The degree of spin polarisation near the Fermi level, density of states near the Fermi level and maximum atomic spin moment given here for 6 crystals that contain cobalt are calculated values, obtained with LDA in GPAW 26.7.0. The structures used had been relaxed beforehand with PBE. The mean atomic mass is not a result of the calculations but follows from the chemical formula.

| crystal | structure | degree of spin polarisation (%) | DOS within 0.2 eV of the Fermi level (states/eV per atom) | max. spin moment of an atom (μB) | mean atomic mass (u) |
|---|---|---|---|---|---|
| Co4GeBi | P-6m2 | 21.38 | 1.2 | 0.5 | 86.22 |
| Co3Rh | Cmmm | 47.48 | 1.4 | 1.8 | 69.93 |
| CoNi2Cu3 | Pmmm | 54.50 | 0.9 | 1.7 | 61.16 |
| Co2Pd | CdI2 type | 60.76 | 0.9 | 1.8 | 74.76 |
| FeCoNi | P2/m | 58.39 | 0.9 | 2.5 | 57.82 |
| AlCo | Pmm2 | 42.35 | 1.0 | 1.1 | 42.96 |

The highest degree of spin polarisation near the Fermi level in the table is found for Co2Pd (60.76 %), the lowest for Co4GeBi (21.38 %). A general tendency is observed for the degree of spin polarisation near the Fermi level and the maximum atomic spin moment to rise together. One departure is seen for CoNi2Cu3, whose degree of spin polarisation near the Fermi level of 54.50 % is higher than the 47.48 % of Co3Rh, while its maximum atomic spin moment of 1.7 μB is smaller than the 1.8 μB of Co3Rh.